# Calculated elastic constant C11, elastic constant C13, elastic constant C44 and Young's modulus for crystals of space group P6/mmm

I calculated the elastic constant C11, elastic constant C13, elastic constant C44 and Young's modulus of 17 crystals of space group P6/mmm with PBE in the unnamed plane-wave code, and the table below lists the results.

| crystal | C11 (GPa) | C13 (GPa) | C44 (GPa) | Young's modulus (GPa) |
|---|---|---|---|---|
| LiMgC12 | 870.24 | 10.71 | 15.77 | 272 |
| WO3 | 373.55 | 31.35 | 59.96 | 281 |
| MoO3 | 338.58 | 32.89 | 54.07 | 252 |
| MgB2 | 422.84 | 39.35 | 68.15 | 277 |
| HfBe5 | 266.25 | 48.75 | 163.20 | 279 |
| ZrHfBe10 | 256.78 | 50.90 | 161.76 | 271 |
| ZrBe5 | 248.14 | 53.20 | 160.00 | 264 |
| LaZn3Si2 | 114.80 | 56.77 | 28.28 | 82 |
| LaAg3Si2 | 129.71 | 58.40 | 33.52 | 92 |
| CaCu5 | 132.65 | 66.09 | 44.99 | 107 |
| CaPd5 | 173.60 | 79.88 | 49.57 | 133 |
| CdCo6Ge6 | 263.16 | 82.12 | 35.86 | 172 |
| CaNi5 | 195.39 | 82.29 | 67.58 | 167 |
| Co6MoSi6 | 386.44 | 118.94 | 123.66 | 341 |
| HfB2 | 596.18 | 119.80 | 260.19 | 550 |
| LaLuRh6B4 | 373.53 | 140.42 | 93.03 | 270 |
| Zr3NbB8 | 561.22 | 141.79 | 247.45 | 513 |

The Young's modulus ranges from 82 GPa for LaZn3Si2 to 550 GPa for HfB2. Crystals with a higher elastic constant C11 mostly have a higher Young's modulus as well, though not without exceptions. LiMgC12 does not fit this: its elastic constant C11 is higher than that of Co6MoSi6 (870.24 GPa against 386.44 GPa), yet its Young's modulus is lower (272 GPa against 341 GPa). Another case that does not fit is MoO3 compared with ZrHfBe10. The elastic constant C11 of MoO3 is higher (338.58 GPa for MoO3, 256.78 GPa for ZrHfBe10), while its Young's modulus is lower (252 GPa for MoO3, 271 GPa for ZrHfBe10). I get a mean Young's modulus of 402 GPa for the 4 crystals that contain boron and 209 GPa for the remaining ones.